On the density of states near the Fermi level, product of resistivity and mean free path and mean nearest-neighbour distance of crystals that contain phosphorus

This table holds calculated density of states near the Fermi level, product of resistivity and mean free path and mean nearest-neighbour distance for 6 crystals that contain phosphorus, obtained with LDA in VASP.

```
crystal          DOS within 0.2 eV of the Fermi level (states/eV per atom)  resistivity × mean free path (×10⁻¹⁶ Ω m²)  mean nearest-neighbour distance (Å)
TaP2 (P6/mmm)                                                        0.625                                         5.3                                 2.52
MoP (WC type)                                                        0.379                                        11.0                                 2.43
WP (WC type)                                                         0.372                                        10.2                                 2.44
NbP (WC type)                                                        0.259                                        36.3                                 2.52
TaP (WC type)                                                        0.148                                        47.9                                 2.51
ScP (rock salt)                                                      0.134                                        33.0                                 2.60
```

For product of resistivity and mean free path, the extremes were TaP at 47.9 ×10⁻¹⁶ Ω m² and TaP2 at 5.3 ×10⁻¹⁶ Ω m². A larger product of resistivity and mean free path tended to go with a lower density of states near the Fermi level. A counterexample was MoP compared with WP. Its product of resistivity and mean free path of 11.0 ×10⁻¹⁶ Ω m² exceeded the 10.2 ×10⁻¹⁶ Ω m² of WP, but its density of states near the Fermi level of 0.379 states/eV per atom was higher than the 0.372 states/eV per atom of WP.